Table of band gap, ionisation energy and electron affinity for films with (11-20) faces

The table below holds band gap, ionisation energy and electron affinity for 12 films with (11-20) faces. All values were calculated with PBE+D3(BJ) using VASP. Structures relaxed beforehand with PBEsol.

| crystal | crystal structure | film | band gap (eV) | ionisation energy (eV) | electron affinity (eV) |
|---|---|---|---|---|---|
| CsKBr2(11-20) | P-3m1 | 7.1 Å | 3.841 | 5.405 | 1.564 |
| MgZn2CdS4(11-20) | P3m1 | 9.8 Å | 2.480 | 6.147 | 3.667 |
| Zn2SeS(11-20) | R3m | 7.8 Å | 2.244 | 5.837 | 3.593 |
| ZnCd2Te3(11-20) | P3m1 | 4.5 Å | 2.116 | 5.336 | 3.220 |
| Na3LiS4(11-20) | P-6m2 | 4.3 Å | 1.708 | 3.873 | 2.166 |
| AlGa2As3(11-20) | P3m1 | 4.0 Å | 1.651 | 5.325 | 3.674 |
| Cd5TeSeS3(11-20) | R3m | 8.5 Å | 1.468 | 5.623 | 4.155 |
| Al4C3(11-20) | R-3m | 6.7 Å | 1.432 | 4.739 | 3.307 |
| BaSrPI(11-20) | R3m | 4.6 Å | 1.362 | 3.247 | 1.885 |
| Ga2In3As2P3(11-20) | R3m | 8.2 Å | 1.199 | 5.097 | 3.898 |
| SiSn3(11-20) | P3m1 | 8.8 Å, H-capped | 1.170 | 4.674 | 3.504 |
| ZnSnSbAs(11-20) | R3m | 10.6 Å | 0.371 | 4.799 | 4.428 |

Where the band gap is larger, the ionisation energy is mostly higher too. Na3LiS4(11-20) and Ga2In3As2P3(11-20) go against the trend. Band gap: 1.708 eV and 1.199 eV. Ionisation energy: 3.873 eV and 5.097 eV, so the ionisation energy of Na3LiS4(11-20) is lower. One more deviation concerns BaSrPI(11-20) and ZnSnSbAs(11-20). Of the two, BaSrPI(11-20) has the larger band gap, 1.362 eV to 0.371 eV. Its ionisation energy (3.247 eV) is nevertheless lower than that of ZnSnSbAs(11-20) (4.799 eV). 3 crystals contain arsenic. Their mean band gap is 1.074 eV, against 1.980 eV for the rest.